Runs with PBE in SIESTA give the Young's modulus, Fermi velocity, lattice parameter a and density of states near the Fermi level of 6 crystals of space group P4/mmm that contain oxygen shown below.

| crystal | Young's modulus (GPa) | mean Fermi velocity (×10⁵ m/s) | a (Å) | DOS within 0.2 eV of the Fermi level (states/eV per atom) |
|---|---|---|---|---|
| LiHgO | 100.6 | 8.6 | 2.972 | 0.220 |
| NaCdO2 | 106.7 | 1.7 | 3.335 | 1.156 |
| CuPbO2 | 125.7 | 4.1 | 3.994 | 0.395 |
| NaPbO2 | 132.7 | 6.9 | 3.543 | 0.201 |
| SrCuO2 | 165.4 | 6.4 | 3.971 | 0.194 |
| MoSeO2 | 183.3 | 4.6 | 3.783 | 0.195 |

The Young's modulus ranges from 100.6 GPa for LiHgO to 183.3 GPa for MoSeO2. Crystals with a higher density of states near the Fermi level tend to have a lower Young's modulus. Not every pair follows the rule. The density of states near the Fermi level of NaCdO2 is higher than that of LiHgO, 1.156 states/eV per atom against 0.220 states/eV per atom, yet its Young's modulus, 106.7 GPa, is higher than that of LiHgO, 100.6 GPa.